## Calculated work function and density of states near the Fermi level of films with (101) faces that contain silicon

For 11 films with (101) faces that contain silicon, the work function and density of states near the Fermi level were calculated with PBE, using VASP 6.6.1. The results are collected in the following table.

```
crystal        crystal structure    film  work function (eV)  DOS within 0.2 eV of the Fermi level (states/eV per atom)
NbNiSi(101)             P4_2/mmc  13.2 Å                 3.5                                                        0.9
Ta2Si(101)                I4/mcm   7.9 Å                 4.0                                                        0.8
TiV4Si3(101)              I4/mcm  10.6 Å                 4.2                                                        0.9
LaRu2Si2(101)             I4/mmm   3.9 Å                 4.5                                                        0.7
LaMn2Si2(101)             I4/mmm   3.8 Å                 4.6                                                        0.8
TaSi2(101)                I4/mmm   9.1 Å                 4.8                                                        0.5
CoNiSi4(101)              P4/mmm  12.4 Å                 4.9                                                        0.3
Co2NiSi6(101)             I4/mmm   7.4 Å                 4.9                                                        0.5
Pt2Si(101)                I4/mmm   9.9 Å                 4.9                                                        0.3
WSi2(101)                 I4/mmm   9.0 Å                 5.0                                                        0.4
CoIrSi4(101)              P4/mmm   9.6 Å                 5.0                                                        0.5
```

Where the work function was larger, the density of states near the Fermi level was mostly lower. An exception was found in CoIrSi4(101) and CoNiSi4(101). Although the work function was larger for CoIrSi4(101) (5.0 eV) than for CoNiSi4(101) (4.9 eV), the density of states near the Fermi level of CoIrSi4(101) was higher: 0.5 states/eV per atom against 0.3 states/eV per atom. The mean work function was 4.9 eV for the 3 crystals that contain cobalt and 4.4 eV for the others.